## Elastic constant C11 and lattice parameter a of crystals of space group P3m1 that contain phosphorus, computed values

For 16 crystals of space group P3m1 that contain phosphorus, the elastic constant C11 and lattice parameter a given here were obtained from LDA calculations carried out with SIESTA. The column of mean atomic masses is taken from the formulas and does not come from the calculations.

| crystal | C11 (GPa) | a (Å) | mean atomic mass (u) |
|---|---|---|---|
| NaLi5P2 | 95 | 4.25 | 15.0 |
| B2PN | 486 | 2.86 | 16.7 |
| AlSiPS | 142 | 3.52 | 29.5 |
| GaAlP2 | 159 | 3.83 | 39.7 |
| Be2PI | 153 | 3.68 | 44.0 |
| Mg2ZnAsP | 128 | 4.06 | 44.0 |
| AlInP2 | 132 | 3.98 | 50.9 |
| Mg2PI | 65 | 4.29 | 51.6 |
| Ca2PI | 64 | 4.24 | 59.5 |
| Zn2PBr | 100 | 3.94 | 60.4 |
| MgZnPI | 73 | 4.22 | 61.9 |
| MgCd2AsP | 111 | 4.18 | 71.0 |
| Mg2HgAsP | 107 | 4.18 | 71.0 |
| Zn2PI | 102 | 4.00 | 72.2 |
| Ga2InAs2P | 127 | 4.03 | 72.5 |
| MgHg2AsP | 95 | 4.19 | 106.3 |

At one end of the range stands B2PN, whose elastic constant C11 of 486 GPa is the highest in the table, and at the other end Ca2PI, with 64 GPa. The lattice parameter a and the elastic constant C11 tend to move in opposite directions: where the lattice parameter a is larger, the elastic constant C11 is mostly lower. The tendency does not hold for every pair. Mg2ZnAsP has the larger lattice parameter a (4.06 Å against 3.94 Å for Zn2PBr), yet its elastic constant C11 of 128 GPa is higher than that of Zn2PBr, at 100 GPa. The comparison of GaAlP2 with AlSiPS yields an exception too, because the lattice parameter a of GaAlP2 is larger (3.83 Å against 3.52 Å) and yet its elastic constant C11 is higher, 159 GPa as opposed to 142 GPa for AlSiPS. Going down the group in the series Be2PI 153 GPa, Mg2PI 65 GPa, Ca2PI 64 GPa, the elastic constant C11 falls at each step.